### Calculated values of formation energy, mean nearest-neighbour distance and density for crystals that contain tellurium

We calculated the formation energy, mean nearest-neighbour distance and density of 13 crystals that contain tellurium with PBE as implemented in VASP 6.6.1, and the values are collected in the table. The mean atomic mass in the table was obtained from the chemical formula and was not a result of the calculations.

| crystal | structure | mean atomic mass (u) | formation energy (eV/atom) | mean nearest-neighbour distance (Å) | density (g/cm³) |
|---|---|---|---|---|---|
| GeBi2Te4 | R-3m | 143 | -0.0124 | 3.0532 | 7.4 |
| AlCuTe2 | R-3m | 86 | -0.1415 | 2.8255 | 6.3 |
| MnCdTe2 | C2/m | 106 | -0.1736 | 2.9046 | 6.6 |
| NiPdTeS | P3m1 | 81 | -0.1858 | 2.5395 | 7.6 |
| ZnCd5Te6 | C2/m | 116 | -0.2688 | 2.8502 | 6.6 |
| Cd2Hg3Te4Se | Cm | 142 | -0.2932 | 2.8104 | 6.7 |
| Ga2In6Te7S | Amm2 | 110 | -0.3031 | 2.8673 | 5.7 |
| Cd2Hg2TeSeS2 | Pm | 112 | -0.3523 | 2.6406 | 6.2 |
| Ga4Tl4Te6SeS | Amm2 | 123 | -0.4112 | 2.7571 | 6.6 |
| ZnCd2HgTe2Se2 | Pc | 113 | -0.4551 | 2.6405 | 6.0 |
| LaHgTe2 | R-3m | 149 | -0.8557 | 3.2639 | 6.9 |
| K6CdTe4 | P6_3mc | 78 | -0.9754 | 3.2465 | 3.1 |
| Ca2ZrHfTe6 | P2_1/c | 112 | -1.0786 | 2.9398 | 5.9 |

The data gave no indication that the formation energy and the mean nearest-neighbour distance were related. The mean nearest-neighbour distance was largest for LaHgTe2 (3.2639 Å) and smallest for NiPdTeS (2.5395 Å).